In this table you will find 18 crystals that contain arsenic. I computed their band gap and effective hole mass with AM05, running SIESTA. For the structures I relied on a prior relaxation with PBEsol, a separate method from the one behind these numbers. One column differs from the others: the mean atomic mass is given by the formula, not by the calculations.

```
crystal             band gap (eV)  hole mass (mₑ)  mean atomic mass (u)
RbKY2Cd2As4 (Cm)              0.7           0.386                 82.69
Al2InSb2As (I-4m2)            0.5           0.111                 81.20
KYCdAs2 (Cmc2_1)              0.7           0.362                 78.05
GaIn2BAs4 (I-4)               0.6           0.100                 76.23
Al2GaSb2As (I-4m2)            0.5           0.128                 73.69
Al2GaIn2As5 (R3m)             0.3           0.107                 72.79
Ga5As4P (I-4m2)               0.9           0.113                 67.93
Ag3AsO3 (R3c)                 1.9           1.151                 63.79
AlGa6As4P3 (R3m)              1.1           0.176                 59.85
Al2Ga3InAs4N2 (Cm)            0.8           0.489                 58.80
Al3Ga3As5P (Cm)               1.4           0.180                 57.97
SiGeAs2O (Cc)                 0.8           0.520                 53.31
Al2GaAs2P (Cm)                1.4           0.228                 50.75
Al3Ga3As2P4 (Cm)              1.4           0.233                 46.99
Al2Ga3InAsN5 (P3)             1.4           0.689                 43.58
Al3Ga3AsP5 (Cm)               1.4           0.268                 43.33
CsKAs2F12 (P-1)               5.2           6.830                 34.36
RbKAs2F12 (P-1)               5.1           5.385                 31.40
```

I find the largest effective hole mass for CsKAs2F12, at 6.830 mₑ, and the smallest for GaIn2BAs4, at 0.100 mₑ. Broadly, I see effective hole mass and band gap rising and falling together here, in the sense that a larger effective hole mass tends to come with a larger band gap. I would point to Al2Ga3InAs4N2 and Al3Ga3As5P as a case that goes against this. Although Al2Ga3InAs4N2 has the larger effective hole mass (0.489 mₑ, compared with 0.180 mₑ), its band gap (0.8 eV) is smaller than that of Al3Ga3As5P (1.4 eV). Another exception I want to point out is SiGeAs2O against Al2GaAs2P: SiGeAs2O has the larger effective hole mass (0.520 mₑ versus 0.228 mₑ), but its band gap of 0.8 eV is smaller than the 1.4 eV of Al2GaAs2P. The 4 crystals that contain potassium have a mean effective hole mass of 3.241 mₑ, the others one of 0.321 mₑ.

Whether all of these crystals can actually be made is not something these calculations reveal, and some are known only on paper.